Calculated lattice thermal conductivity at 300 K and band gap of crystals that contain nitrogen

We begin with a table of 17 crystals that contain nitrogen, giving the lattice thermal conductivity at 300 K and band gap of each as calculated with PBEsol in the program VASP. One should expect band gaps from PBEsol to be somewhat smaller than those found by measurement.

```
crystal	structure	lattice thermal conductivity at 300 K (W/(m K))	band gap (eV)
Ga2PN	Pmc2_1	55.3	0.147
MgGeN2	P3m1	55.3	0.191
Ga3P2N	I-4m2	28.5	0.214
AlIn2N3	I-4m2	70.5	0.478
InBN2	P-4m2	40.2	0.771
B3PN2	I-4m2	198.2	1.111
ZnGeN2	I-42d	64.0	1.601
GaN	R3m	152.2	1.793
Sc2InN3	I-4m2	42.1	1.863
Mg2NF	I4_1/amd	15.1	2.191
LuSc3N4	P-43m	34.0	2.210
MgGeN2	I-42d	59.7	2.596
Al2GaBN4	I-4	70.7	2.990
Al2GaN3	I-4m2	117.0	3.143
Hf3N2O3	Cmcm	15.6	3.248
GaAl3N4	I-42m	96.5	3.273
NaPN2	I-42d	16.3	4.618
```

Of all the crystals listed, B3PN2 has the highest lattice thermal conductivity at 300 K (198.2 W/(m K)) and Mg2NF the lowest (15.1 W/(m K)). Setting the band gap against the lattice thermal conductivity at 300 K, we find no consistent pattern in these crystals.